Crystals of space group P-43m that contain oxygen: volume per atom and maximum zone-centre phonon frequency without LO shift

Values of volume per atom and maximum zone-centre phonon frequency without LO shift for 11 crystals of space group P-43m that contain oxygen follow. They were calculated with MACE-MPA-0 in MACE 0.3.16. Mean atomic masses follow from the formulas, not from the calculations.

```
crystal   volume per atom (Å³)  mean atomic mass (u)  max. phonon at Γ, no LO shift (cm⁻¹)
KLi7O4                    10.2                 12.64                                 583.2
Li7AgO4                    9.7                 18.37                                 580.3
MgSc4P4O                  19.1                 34.40                                 504.0
MgCu3O4                   11.9                 34.87                                 454.7
TiNb3O8                   10.8                 37.88                                 615.6
Zr3GeO8                   11.2                 39.52                                 712.0
Zn3CdO4                   13.4                 46.57                                 488.6
Cu4SeO                    17.7                 58.19                                 508.3
MgIn4P4O                  20.9                 62.35                                 392.8
La4MgP4O                  24.8                 71.98                                 396.1
Au4SO                     20.9                139.32                                 387.2
```

The volume per atom ranges from 9.7 Å³ for Li7AgO4 to 24.8 Å³ for La4MgP4O. In most cases a crystal with a higher mean atomic mass also has a larger volume per atom. The trend does not hold for Zr3GeO8 and MgSc4P4O. Zr3GeO8 has the higher mean atomic mass, 39.52 u against 34.40 u, but its volume per atom is smaller, 11.2 Å³ against 19.1 Å³. With mean atomic mass values of 34.40 u and 34.87 u, MgSc4P4O and MgCu3O4 are close, yet their volume per atom differs clearly: 19.1 Å³ against 11.9 Å³.